## Table: effective electron mass and formation energy for crystals of space group R-3

For 13 crystals of space group R-3 I calculated the effective electron mass and formation energy with PBEsol, using ABINIT 10.8.3, and the following table sets out the results.

| crystal | electron mass (mₑ) | formation energy (eV/atom) |
|---|---|---|
| Li2TaNbO6 | 0.61 | -2.694 |
| TaNbAg2O6 | 0.45 | -1.961 |
| LiNbCl6 | 1.50 | -1.447 |
| GaInO3 | 0.18 | -1.747 |
| Li2NbBiO6 | 0.72 | -1.908 |
| Li2VSbO6 | 1.17 | -1.964 |
| Al6TeO12 | 0.58 | -2.564 |
| SiSn3O8 | 0.17 | -1.814 |
| Li8PbO6 | 0.67 | -1.735 |
| AlInO3 | 0.27 | -2.320 |
| Li8GeO6 | 0.66 | -1.921 |
| Li2SbPO6 | 0.63 | -1.816 |
| Li8SnO6 | 0.60 | -1.915 |

A plot of effective electron mass against formation energy for these crystals would show no clear trend.